# Calculated distance to the site's neighbours and change in volume per atom for scandium-doped crystals that contain tellurium

Below, the table shows the distance to the site's neighbours and change in volume per atom of 9 scandium-doped crystals that contain tellurium, as we calculate them with rev-vdW-DF2 in VASP.

```
crystal     crystal structure                                                                defect  mean distance to neighbours (Å)  change in volume (%)
HfTe2               CdI2 type                                            Sc-doped, cell of 27 atoms                           2.9025                   0.3
NbWTe4                  P-6m2                                            Sc-doped, cell of 24 atoms                           2.8614                   1.9
TiMoTe4                 P-6m2                                            Sc-doped, cell of 24 atoms                           2.8544                   2.2
TaMoTe4                 P-6m2                                            Sc-doped, cell of 24 atoms                           2.8435                   1.5
WMoTe4                  P-6m2  Sc-doped, −1.6% biaxial strain in the (0001) plane, cell of 24 atoms                           2.8420                   0.7
NbMoTeSe3                P3m1                                            Sc-doped, cell of 24 atoms                           2.7501                   1.3
Mo4Te3Se4S               P3m1                                            Sc-doped, cell of 36 atoms                           2.7377                   1.2
WTeSe                   P-6m2                                            Sc-doped, cell of 24 atoms                           2.6554                   1.7
TiMoTe2S2                P3m1                                            Sc-doped, cell of 24 atoms                           2.4482                   1.2
```

The largest distance to the site's neighbours we find is that of Sc-doped HfTe2, 2.9025 Å, and the smallest distance to the site's neighbours is that of Sc-doped TiMoTe2S2, 2.4482 Å. In this table, the change in volume per atom and the distance to the site's neighbours show no clear relation.